Data set: crystals of the CsCl type and their quasiparticle mass enhancement and Sommerfeld coefficient

The quasiparticle mass enhancement and Sommerfeld coefficient of 13 crystals of the CsCl type are given below. These values come from calculations with PBEsol+DMFT in w2dynamics. Before these calculations, all structures had been relaxed with r2SCAN. DMFT describes the paramagnet at 600 K. Note on the mass column: it comes from the formula alone, not from the calculations.

```
crystal,mean atomic mass (u),mass enhancement,Sommerfeld coefficient γ (mJ/(K²·mol of atoms))
AuPd,151.7,1.1,1.5
GaRh,86.3,1.1,0.8
TiRu,74.5,1.1,0.7
TiTa,114.4,1.1,6.0
NiGe,65.7,1.2,1.3
GaRu,85.4,1.2,2.7
PtRu,148.1,1.3,4.3
MnSi,41.5,1.4,3.1
NiPt,126.9,1.5,7.6
CoW,121.4,1.9,8.7
VCu,57.2,2.2,3.9
CoMo,77.4,2.4,14.0
CoCu,61.2,3.4,22.9
```

A tendency appears when we sort by the quasiparticle mass enhancement. As the quasiparticle mass enhancement becomes larger, the Sommerfeld coefficient mostly becomes larger. An example against the trend is NiGe compared with TiTa. With 1.2 against 1.1, NiGe has the larger quasiparticle mass enhancement. Its Sommerfeld coefficient, however, is smaller: 1.3 mJ/(K²·mol of atoms) against 6.0 mJ/(K²·mol of atoms). Split the table into two groups. The 3 crystals that contain cobalt have a mean Sommerfeld coefficient of 15.2 mJ/(K²·mol of atoms). The others have a mean of 3.2 mJ/(K²·mol of atoms). Of all the crystals, CoCu has the largest Sommerfeld coefficient, with 22.9 mJ/(K²·mol of atoms). At the other end stands TiRu, with 0.7 mJ/(K²·mol of atoms).